Here we collect the formation energy and lattice parameter a of 12 crystals of the CsCl type. The values come from calculations with r2SCAN, run in VASP.

```
crystal  formation energy (eV/atom)  a (Å)
NaO                         -0.7101  2.795
VRe                         -0.4480  3.023
TiCo                        -0.4337  2.988
LiIn                        -0.3547  3.382
MnNi                        -0.3096  2.919
TaPt                        -0.3053  3.230
ThPb                        -0.2846  3.933
TiFe                        -0.2428  2.939
FePt                        -0.1833  3.050
InAg                         0.0517  3.458
AgSn                         0.2095  3.535
BiSb                         0.2874  3.883
```

In most cases, a larger lattice parameter a comes with a higher formation energy. LiIn and TiFe break the pattern. The lattice parameter a is 3.382 Å for LiIn and 2.939 Å for TiFe. The formation energy is -0.3547 eV/atom for LiIn and -0.2428 eV/atom for TiFe, so that of LiIn is lower. Of all crystals here, BiSb has the highest formation energy, with 0.2874 eV/atom. At the other end is NaO, with -0.7101 eV/atom.